# Volume per atom and formation energy of crystals that contain boron

For 13 crystals that contain boron, the volume per atom and formation energy were calculated with rev-vdW-DF2 in VASP and are given in the table.

| crystal | volume per atom (Å³) | formation energy (eV/atom) |
|---|---|---|
| BSbAs2 (P3m1) | 22.54 | 0.3722 |
| InBPN (Pmm2) | 18.04 | 0.5731 |
| BP (P-6m2) | 15.96 | −0.0154 |
| InBN2 (Cmm2) | 14.10 | 0.0336 |
| BSbN2 (P-3m1) | 14.05 | 0.3938 |
| AlInB2N4 (P-6m2) | 12.74 | 0.4610 |
| BSbN2 (Cmm2) | 12.73 | 0.2406 |
| Ga2B4P3N3 (P3m1) | 12.14 | 0.1792 |
| GaB5As2N4 (P3m1) | 11.45 | −0.5204 |
| YAlBN3 (P3m1) | 10.67 | −0.6769 |
| GaB3N4 (Imm2) | 10.50 | −0.6862 |
| AlGa2B3N6 (P3m1) | 9.98 | −0.3471 |
| B3SbN4 (Pm) | 9.53 | −0.5418 |

Volume per atom and formation energy tend to rise together in this table. An exception: BP, with volume per atom 15.96 Å³, has a formation energy of −0.0154 eV/atom, while AlInB2N4, with volume per atom 12.74 Å³, has 0.4610 eV/atom. So BP has the larger volume per atom, but its formation energy is lower. The highest formation energy in the table belongs to InBPN (0.5731 eV/atom), the lowest to GaB3N4 (−0.6862 eV/atom).